Crystals of space group I-4m2 that contain selenium: mean nearest-neighbour distance, density and density of states near the Fermi level

We calculated the mean nearest-neighbour distance, density and density of states near the Fermi level of 9 crystals of space group I-4m2 that contain selenium with PBEsol in VASP 6.6.1, and the table summarizes the results.

| crystal | mean nearest-neighbour distance (Å) | density (g/cm³) | DOS within 0.2 eV of the Fermi level (states/eV per atom) |
|---|---|---|---|
| Bi2AsSeCl | 2.978 | 7.5 | 0.117 |
| SnPb4Se5 | 2.890 | 7.2 | 0.235 |
| In4Te2SeS | 2.843 | 6.5 | 0.421 |
| Sn5TeSe4 | 2.841 | 6.1 | 0.371 |
| In2SnSe4 | 2.717 | 6.2 | 0.255 |
| SnAs2Se4 | 2.672 | 5.8 | 0.252 |
| ScGaGeSe4 | 2.659 | 5.4 | 0.285 |
| ZrTiSe4 | 2.559 | 5.4 | 0.261 |
| MgCu2SeS2 | 2.282 | 4.2 | 0.583 |

Crystals with a higher density mostly have a larger mean nearest-neighbour distance as well, though this is a tendency and not a strict rule. The trend does not hold for In2SnSe4 and Sn5TeSe4. The density is 6.2 g/cm³ for In2SnSe4 and 6.1 g/cm³ for Sn5TeSe4, while the mean nearest-neighbour distance is 2.717 Å and 2.841 Å respectively, so the mean nearest-neighbour distance of In2SnSe4 is smaller. Looking at the mean nearest-neighbour distance column, the largest value is 2.978 Å for Bi2AsSeCl and the smallest is 2.282 Å for MgCu2SeS2.